# Calculated defect formation energy and density of states near the Fermi level of point defects in crystals that contain ruthenium

This table contains the defect formation energy and density of states near the Fermi level of 11 point defects in crystals that contain ruthenium. All values were obtained from calculations with PBE in GPAW.

```
crystal     crystal structure                                                                   defect  defect formation energy (eV)  DOS within 0.4 eV of the Fermi level (states/eV per atom)
AlCuRu                   Fmmm                                      Ru-on-Al antisite, cell of 24 atoms                         1.048                                                       0.79
CoRu2Mo                P4/mmm                                             Mo vacancy, cell of 31 atoms                         2.965                                                       1.10
Al2NiRu                P4/mmm                                      Ru-on-Ni antisite, cell of 32 atoms                         0.243                                                       0.43
Ti2TaNbRu4             P4/mmm                                             Nb vacancy, cell of 31 atoms                         0.713                                                       0.52
ScRu2                P6_3/mmc                               Ru vacancy (site 2 of 2), cell of 35 atoms                         2.515                                                       1.07
Ru2B3                P6_3/mmc                                B vacancy (3-fold site), cell of 39 atoms                         1.155                                                       0.25
AlRhRu                   I4mm                                      Rh-on-Ru antisite, cell of 27 atoms                        -0.664                                                       1.20
Ru3PbO8                  Cmmm                 O vacancy (next to 1 O, 1 Pb and 2 Ru), cell of 23 atoms                         2.019                                                       0.68
TaRu3              Cu3Au type                                      Ru-on-Ta antisite, cell of 32 atoms                         0.548                                                       1.09
NbRu6Mo                P4/mmm  C interstitial, +2% biaxial strain in the (001) plane, cell of 33 atoms                        -0.937                                                       0.93
YRuBi            half-Heusler                                      Bi-on-Ru antisite, cell of 24 atoms                        -0.553                                                       0.88
```

For the crystals considered here, the defect formation energy and the density of states near the Fermi level vary largely independently of each other. Of the crystals in the table, the Rh-on-Ru antisite in AlRhRu has the highest density of states near the Fermi level (1.20 states/eV per atom) and the B vacancy in Ru2B3 the lowest (0.25 states/eV per atom).

Energies are reported for neutral defects, the atoms being exchanged with the pure elements.